Table of maximum gap near the Fermi level and maximum atomic spin moment: point defects in crystals that contain manganese

The table below lists the maximum gap near the Fermi level and maximum atomic spin moment of 6 point defects in crystals that contain manganese, calculated at the PBEsol+U level with VASP. Relaxed structures from PBEsol served as the starting point for these calculations.

```
crystal	crystal structure	defect	max. gap near the Fermi level (eV)	max. spin moment of an atom (μB)
MnS	R-3m	Se-doped, cell of 28 atoms	1.9	4.4
Li2MnO3	C2/m	Mn vacancy, cell of 35 atoms	1.6	3.0
MnFeC2O6	R-3	Ga-doped, cell of 40 atoms	1.6	4.7
Mn2SeS	R-3m	Se vacancy, cell of 27 atoms	1.7	4.4
MnGeO3	R-3	Bi-doped, cell of 40 atoms	1.6	4.6
Mn2O3	Ia-3	Mn vacancy (site 1 of 2), cell of 39 atoms	0.3	3.9
```

For this set of crystals, knowing the maximum gap near the Fermi level gives little guide to the maximum atomic spin moment.